This page collects calculated minimum direct gap and ionisation energy for 9 films that contain indium. The calculations used PW91 as implemented in GPAW. The crystal structures were relaxed beforehand with PBE.

| crystal | crystal structure | film | minimum direct gap (eV) | ionisation energy (eV) |
|---|---|---|---|---|
| InP(110) | – | 8 Å, P at the surface | 1.19 | 5.29 |
| In2AsP(11-20) | R3m | 8.6 Å | 0.97 | 5.11 |
| AlGaInAs3(010) | – | 10 Å, As at the surface | 0.93 | 5.01 |
| Ga5InAs3P3(10-10) | P31m | 18.1 Å | 0.92 | 5.00 |
| GaInSbAs(11-20) | P3m1 | 6.5 Å | 0.89 | 4.83 |
| Al4InN5(10-10) | – | 14 Å, In at the surface | 0.71 | 4.74 |
| GaInAsP(010) | Pmc2_1 | 14.3 Å | 0.71 | 4.88 |
| In2BiSb(11-20) | R3m | 9.5 Å | 0.46 | 4.23 |
| InBi(110) | – | 10 Å, Bi at the surface | 0.19 | 4.23 |

The ionisation energy and the minimum direct gap tend to rise together: where the ionisation energy is higher, the minimum direct gap is usually larger. Compare GaInAsP(010) and GaInSbAs(11-20): the ionisation energy of GaInAsP(010) is higher (4.88 eV against 4.83 eV), while its minimum direct gap of 0.71 eV is smaller than the 0.89 eV of GaInSbAs(11-20). Averaged over the 4 crystals that contain phosphorus, the minimum direct gap is 0.95 eV. For the rest it is 0.64 eV.